### Calculated distance to the site's neighbours, change in volume per atom, substitution energy and maximum gap near the Fermi level for bromine-doped crystals

Here we compare distance to the site's neighbours, change in volume per atom, substitution energy and maximum gap near the Fermi level for 9 bromine-doped crystals. The values come from calculations with r2SCAN, run in the unnamed plane-wave code.

```
crystal       crystal structure                      defect  mean distance to neighbours (Å)  change in volume (%)  substitution energy (eV)  max. gap near the Fermi level (eV)
Pb4TeSeS2                   R3m  Br-doped, cell of 32 atoms                           3.2259                  1.14                       0.2                                0.66
Na3ClO                    Pm-3m  Br-doped, cell of 40 atoms                           3.1865                  0.59                       0.3                                2.72
In2S3                      R-3c  Br-doped, cell of 30 atoms                           2.9628                  3.09                       0.4                                0.81
Mg2Cd3Te3Se2                 Cm  Br-doped, cell of 30 atoms                           2.9061                  0.52                       0.6                                1.49
Ga2HgSe4                    I-4  Br-doped, cell of 35 atoms                           2.7720                  2.59                       0.8                                1.36
BaScCuSe3                  Cmcm  Br-doped, cell of 36 atoms                           2.8487                  0.86                       0.8                                1.05
ZnHgS2                   P6_3mc  Br-doped, cell of 32 atoms                           2.8311                  3.31                       0.9                                0.69
Ga2Ag2TeS3                   C2  Br-doped, cell of 32 atoms                           2.7909                  2.57                       1.4                                1.11
CuCSN                       R3m  Br-doped, cell of 32 atoms                           1.7800                  4.27                       3.4                                1.25
```

Compare the two ends. Br-doped Pb4TeSeS2 shows the largest distance to the site's neighbours, 3.2259 Å. Br-doped CuCSN shows the smallest distance to the site's neighbours, 1.7800 Å. Crystals with a higher substitution energy mostly have a smaller distance to the site's neighbours. The trend is not strict. Take Br-doped ZnHgS2 and Br-doped Ga2HgSe4. Br-doped ZnHgS2 has the higher substitution energy, 0.9 eV against 0.8 eV. But its distance to the site's neighbours is larger, 2.8311 Å against 2.7720 Å. Neutral defects are considered. Atoms are exchanged with the pure elements when the energies are computed.